Calculated ionisation energy, band gap and electron affinity of sheets that contain tungsten

Listed below are 11 sheets that contain tungsten with their ionisation energy, band gap and electron affinity. All values were computed with PBE using GPAW. The atomic positions and cell shapes come from an earlier relaxation with PBE+D3(BJ).

```
crystal           form  ionisation energy (eV)  band gap (eV)  electron affinity (eV)
W2MoS6    single layer                     5.8          1.821                   3.951
W2TeSe3       2 layers                     4.4          1.018                   3.425
W2Se3S        2 layers                     4.7          1.152                   3.558
WMoTe4        3 layers                     4.6          0.802                   3.827
WMoO4         2 layers                     6.4          0.963                   5.409
WSe2          2 layers                     4.9          1.267                   3.666
WS2           2 layers                     5.3          1.367                   3.920
WMoSe4        2 layers                     5.0          1.148                   3.850
WMoSe2S2  single layer                     5.4          1.546                   3.880
WMoS4     single layer                     5.8          1.780                   4.033
Cu2WS4        2 layers                     5.7          1.518                   4.182
```

A higher ionisation energy mostly goes with a larger electron affinity in these crystals. Counter to this, W2MoS6 combines a higher ionisation energy than Cu2WS4 (5.8 eV against 5.7 eV) with a smaller electron affinity (3.951 eV against 4.182 eV). The 5 crystals that contain selenium have a mean electron affinity of 3.676 eV, the remaining ones 4.220 eV. WMoO4 has the largest electron affinity in the table, 5.409 eV. The smallest is that of W2TeSe3, 3.425 eV.